For 9 crystals with the Heusler structure, lattice parameter a and density were calculated with CHGNet 0.3.0 using the chgnet package. The results are given below. Unlike the other quantities, the mean atomic mass requires no calculation of the crystal. It is fixed by the formula.

```
crystal  a (Å)  density (g/cm³)  mean atomic mass (u)
RbTl2Bi   8.32             8.10                 175.8
MnGaPt2   6.23            14.16                 128.7
MgInAg2   6.77             7.60                  88.7
Ca2AuAs   7.30             6.02                  88.0
LiGa2Pt   6.17             9.64                  85.4
LiIn2Rh   6.54             8.07                  84.9
MnRh2Ge   6.09             9.80                  83.3
LiGa2Pd   6.21             7.03                  63.2
LiGa2Ni   5.93             6.54                  51.3
```

The largest value of lattice parameter a is found for RbTl2Bi, the smallest for LiGa2Ni. The two values are 8.32 Å and 5.93 Å. The data show a tendency for a larger lattice parameter a to go with a higher mean atomic mass. Compare Ca2AuAs (lattice parameter a 7.30 Å, mean atomic mass 88.0 u) with MnGaPt2 (lattice parameter a 6.23 Å, mean atomic mass 128.7 u). Here the crystal with the larger lattice parameter a has the lower mean atomic mass.